The table lists the substitution energy, distance to the site's neighbours and change in volume per atom of 9 point defects in crystals that contain arsenic, calculated with PBEsol in VASP 6.6.1.

| crystal | crystal structure | defect | substitution energy (eV) | mean distance to neighbours (Å) | change in volume (%) |
|---|---|---|---|---|---|
| MgGeAs2 | I-42d | Be-doped, cell of 40 atoms | 0.78 | 2.32 | −2.1 |
| InAs | R-3m | Fe-doped, +0.8% biaxial strain in the (111) plane, cell of 32 atoms | 0.30 | 2.35 | −0.6 |
| Al3AsP2 | Imm2 | Zn-doped, cell of 30 atoms | 1.42 | 2.39 | −0.3 |
| AlGa2SbAs2 | P3m1 | Si-doped, cell of 24 atoms | 1.33 | 2.41 | −0.6 |
| Al8BiAs7 | Pmm2 | Ga-doped, cell of 32 atoms | 0.28 | 2.49 | 0.0 |
| AlInSbAs | R3m | P-doped, cell of 28 atoms | 0.05 | 2.51 | −0.7 |
| Al2AsP | R3m | Se-doped, cell of 28 atoms | 0.52 | 2.55 | 0.5 |
| AlGa2AsP2 | P3m1 | Sn-doped, cell of 24 atoms | 2.12 | 2.58 | 2.1 |
| GaAs | zinc blende | Sb-doped, cell of 32 atoms | 0.57 | 2.59 | 1.5 |

Sb-doped GaAs has the largest distance to the site's neighbours, at 2.59 Å. Be-doped MgGeAs2 has the smallest, at 2.32 Å. The distance to the site's neighbours and the change in volume per atom tend to rise together: where the distance to the site's neighbours is larger, the change in volume per atom is usually larger. Compare P-doped AlInSbAs and Zn-doped Al3AsP2: the distance to the site's neighbours of P-doped AlInSbAs is larger (2.51 Å against 2.39 Å), while its change in volume per atom of −0.7 % is smaller than the −0.3 % of Zn-doped Al3AsP2. The 3 crystals that contain gallium have a mean distance to the site's neighbours of 2.53 Å, the others one of 2.44 Å.